**Calculated formation energy and bulk modulus for crystals that contain barium**

The table lists formation energy and bulk modulus for 6 crystals that contain barium. All values are calculated with PET-MAD-S 1.6+D3(BJ) in UPET.

| crystal | formation energy (eV/atom) | bulk modulus (GPa) |
|---|---|---|
| BaSr3F8 (R-3m) | -4.29 | 71.1 |
| BaSrF4 (P4/nmm) | -4.27 | 68.1 |
| Ba3SrF8 (Pm-3m) | -4.26 | 64.7 |
| Ba7SrZn4S12 (Pm) | -2.08 | 47.4 |
| Ba5Sr3Zn4S12 (Pm) | -2.07 | 49.5 |
| BaCd2SeC (P3m1) | -0.22 | 58.6 |

- BaSr3F8 has the highest bulk modulus (71.1 GPa), and Ba7SrZn4S12 has the lowest bulk modulus (47.4 GPa).
- Mostly, a crystal with a higher formation energy has a lower bulk modulus.
- For BaCd2SeC the formation energy is higher than for Ba7SrZn4S12 (-0.22 eV/atom, -2.08 eV/atom), but the bulk modulus is higher (58.6 GPa, 47.4 GPa).
- 3 crystals contain fluorine. Their mean bulk modulus is 68.0 GPa, that of the others 51.8 GPa.